# Computed band gaps across crystals that contain niobium

For 14 crystals that contain niobium, the band gaps were calculated with PBE0 using VASP, and the results are given below. These calculations start from structures relaxed with another method, PBEsol. The mean atomic mass requires no calculation beyond the formula itself.

```
crystal,band gap (eV),mean atomic mass (u)
ScNbGe2O8 (I-4m2),5.6,34
LiNbO3 (cubic perovskite),3.8,30
KNbO3 (Amm2),4.0,36
Ba3Nb2SnO9 (P-3m1),2.7,57
BaSr2Zr2Nb2O12 (R3m),4.3,46
NaLiNb2O6 (R3),5.3,31
LaNbO4 (P-4m2),3.5,49
Nb2SnPb3O9 (P-3m1),2.8,71
Na2TaNbO6 (Fm-3m),4.0,42
K2TaNbO6 (Fm-3m),3.8,45
NbTe4 (P4/mcc),0.0,121
Ba3Zr2Nb2O12 (R-3m),4.2,51
NbInC2 (P6_3mc),1.7,58
NbBiO4 (Cmmm),3.0,61
```

The band gap ranges from 0.0 eV for NbTe4 to 5.6 eV for ScNbGe2O8. Crystals with a higher mean atomic mass mostly have a smaller band gap, though not without exception. Compare BaSr2Zr2Nb2O12 and LiNbO3: the mean atomic mass is 46 u for BaSr2Zr2Nb2O12 and 30 u for LiNbO3, yet the band gap of BaSr2Zr2Nb2O12, 4.3 eV, is larger than that of LiNbO3, 3.8 eV. Whether each of these crystals can be made is not shown by calculations of this kind. Some of them exist only on paper.